For 15 crystals of space group P-6, the Debye temperature and volume per atom were calculated with PET-OMAD-S in UPET and collected in the table below.

| crystal | elastic Debye temperature (K) | volume per atom (Å³) |
|---|---|---|
| Ta3V2WC6 | 493 | 10.87 |
| Ta2NbN3 | 547 | 11.28 |
| ZrPd4Si | 266 | 15.19 |
| Ti6GaSiB | 559 | 14.57 |
| Si3Pb3N8 | 411 | 13.63 |
| TaNbN2 | 563 | 11.29 |
| Pt6Si2Ge | 230 | 14.60 |
| Ge3Sn3N8 | 406 | 14.09 |
| Pd6SiGe2 | 288 | 14.49 |
| Zr2Pd12Si3Ge | 272 | 14.74 |
| TaVN2 | 596 | 10.23 |
| Ta2WN3 | 497 | 11.03 |
| ZrPd12Si3Ge2 | 241 | 14.54 |
| V3Ga3N8 | 441 | 12.82 |
| Ta3VW2C6 | 487 | 11.17 |

Where the volume per atom was larger, the Debye temperature was mostly lower. Ti6GaSiB and V3Ga3N8 did not fit this. The volume per atom of Ti6GaSiB was larger (14.57 Å³ against 12.82 Å³), but its Debye temperature, 559 K, was higher than the 441 K of V3Ga3N8.

Averaged over the 6 crystals that contain tantalum, the volume per atom was 10.98 Å³. For the remaining crystals the mean was 14.30 Å³. At the two ends of the range of volume per atom stood ZrPd4Si with 15.19 Å³ and TaVN2 with 10.23 Å³.